Calculated lattice parameter a and density for crystals of space group P3m1 that contain tin

Here we look at 10 crystals of space group P3m1 that contain tin. The table shows their lattice parameter a and density. We calculated these values with rSCAN, using VASP. The mean atomic mass was not computed by the program. It is simply worked out from the formula.

| crystal | a (Å) | mean atomic mass (u) | density (g/cm³) |
|---|---|---|---|
| ZnSnN2 | 3.389 | 53 | 6.480 |
| Si3Sn | 4.027 | 51 | 3.582 |
| GeSnCO | 3.682 | 55 | 5.917 |
| La2Au2GeSn | 4.631 | 144 | 9.475 |
| SiGe5Sn2 | 4.161 | 79 | 5.101 |
| CoCuSnBi | 4.081 | 113 | 10.002 |
| Ge3Sn | 4.169 | 84 | 5.385 |
| Si4Ge7Sn5 | 4.164 | 76 | 4.886 |
| BaSnCO | 3.791 | 71 | 5.733 |
| Si4Sn5C7 | 3.010 | 49 | 5.371 |

Let us start with the lattice parameter a. La2Au2GeSn has the largest lattice parameter a in the table, at 4.631 Å. Si4Sn5C7 has the smallest, at 3.010 Å. There is a tendency in the table. Crystals with a higher mean atomic mass generally show a larger lattice parameter a. It holds for most crystals, but not necessarily for all. Take GeSnCO and Si3Sn as a counterexample. Their mean atomic mass values are 55 u and 51 u. Their lattice parameter a values are 3.682 Å and 4.027 Å. So GeSnCO has the higher mean atomic mass, but its lattice parameter a is smaller. Let us compare averages. The 3 crystals that contain carbon have a mean lattice parameter a of 3.494 Å. The rest have a mean lattice parameter a of 4.089 Å.